Calculated electron affinity and band gap of films with (110) faces

Each row is one of 13 films with (110) faces. The columns give the electron affinity and band gap. These were calculated in ABINIT with PBEsol.

| crystal | crystal structure | film | electron affinity (eV) | band gap (eV) |
|---|---|---|---|---|
| RbBr(110) | rock salt | 9.7 Å | 1.7 | 3.83 |
| ZrHfO4(110) | I4_1/a | 3.6 Å | 2.5 | 3.67 |
| NaBr(110) | rock salt | 6.3 Å | 2.3 | 3.46 |
| NaI(110) | rock salt | 6.8 Å | 2.4 | 2.98 |
| ZnTe(110) | zinc blende | 4.3 Å | 3.0 | 2.32 |
| RbH(110) | rock salt | 12.6 Å | 0.8 | 2.31 |
| CdSe(110) | zinc blende | 4.3 Å | 3.8 | 1.87 |
| ZnSe(110) | – | 10 Å, Se at the surface | 3.9 | 1.79 |
| GaP(110) | zinc blende | 7.7 Å | 4.2 | 1.13 |
| TiSnS4(110) | – | 8 Å, S at the surface | 5.5 | 0.58 |
| BP(110) | zinc blende | 8.0 Å | 5.2 | 0.45 |
| ScAuSn(110) | half-Heusler | 4.5 Å | 3.8 | 0.33 |
| AlP(110) | zinc blende | 5.8 Å | 5.3 | 0.31 |

The largest value of the electron affinity is 5.5 eV, for TiSnS4(110). The smallest is 0.8 eV, for RbH(110). Crystals with a larger electron affinity mostly have a smaller band gap. One exception is ZrHfO4(110). It has a larger electron affinity than RbH(110) (2.5 eV against 0.8 eV), but a larger band gap (3.67 eV against 2.31 eV). Among the crystals, 3 contain phosphorus. On average, their electron affinity is 4.9 eV. The remaining crystals average 3.0 eV.